Crystals of space group Pmn2_1: density of states near the Fermi level and formation energy

Below are density of states near the Fermi level and formation energy for 8 crystals of space group Pmn2_1. The values come from PBE calculations run in Quantum ESPRESSO 7.5. Mean atomic masses come from the formulas, not from the calculations. Such calculations leave open whether all of these crystals can be made. Some of them exist only on paper.

<table>
<tr><th>crystal</th><th>mean atomic mass (u)</th><th>DOS within 0.2 eV of the Fermi level (states/eV per atom)</th><th>formation energy (eV/atom)</th></tr>
<tr><td>NiCuAgSn</td><td>87.2</td><td>0.443</td><td>0.0165</td></tr>
<tr><td>AlNi2Sb</td><td>66.5</td><td>0.361</td><td>-0.2957</td></tr>
<tr><td>NiPdSiGe</td><td>66.5</td><td>0.279</td><td>-0.3967</td></tr>
<tr><td>HfPtGe2</td><td>129.7</td><td>0.388</td><td>-0.4947</td></tr>
<tr><td>TiPtSiGe</td><td>85.9</td><td>0.422</td><td>-0.5386</td></tr>
<tr><td>NiIrSi2</td><td>76.8</td><td>0.185</td><td>-0.6130</td></tr>
<tr><td>PdIrSi2</td><td>88.7</td><td>0.186</td><td>-0.6344</td></tr>
<tr><td>PtIrSi2</td><td>110.9</td><td>0.135</td><td>-0.7254</td></tr>
</table>

NiCuAgSn has the highest density of states near the Fermi level in the table, 0.443 states/eV per atom. PtIrSi2 has the lowest, 0.135 states/eV per atom. As a rule, where the density of states near the Fermi level is higher, the formation energy is higher too. The tendency does not always hold. For TiPtSiGe, the density of states near the Fermi level is higher than for AlNi2Sb (0.422 states/eV per atom against 0.361 states/eV per atom), and still its formation energy is lower (-0.5386 eV/atom against -0.2957 eV/atom). No steady trend in density of states near the Fermi level appears down the group: NiIrSi2 0.185 states/eV per atom, PdIrSi2 0.186 states/eV per atom, PtIrSi2 0.135 states/eV per atom.